Table of Young's modulus and minimum optical phonon frequency for crystals that contain tellurium

For 13 crystals that contain tellurium, the Young's modulus and minimum optical phonon frequency were calculated with PBEsol using VASP. The results are given in the table.

```
crystal   structure  Young's modulus (GPa)  min. optical phonon at Γ (cm⁻¹)
OsTe2          Pa-3                  236.6                               98
LiTaTe2    P6_3/mmc                   91.1                               32
ZnBeTe2        P3m1                   75.4                               49
Pb3Te2Se      P-3m1                   70.3                               46
Zn4Te3Se      P-4m2                   64.4                               44
Cd3SnTe4     P4/mmm                   63.1                               21
Zn2HgTe3       P3m1                   51.2                               24
MgZnTeSe        R3m                   48.7                               47
ZnCd3Te4      P-43m                   43.2                               35
WTeS          F-43m                   39.0                               55
MgHg2Te3      I-4m2                   34.9                               21
Hg2TeS        P-4m2                   32.6                               19
CaTe       P6_3/mmc                   21.0                               55
```

With 98 cm⁻¹, the minimum optical phonon frequency of OsTe2 is the highest in the set. With 19 cm⁻¹, that of Hg2TeS is the lowest. No clear relation between the Young's modulus and the minimum optical phonon frequency is apparent in this table. Grouping the table by whether the crystals contain mercury gives a mean minimum optical phonon frequency of 21 cm⁻¹ for those 3 crystals and 48 cm⁻¹ for the others.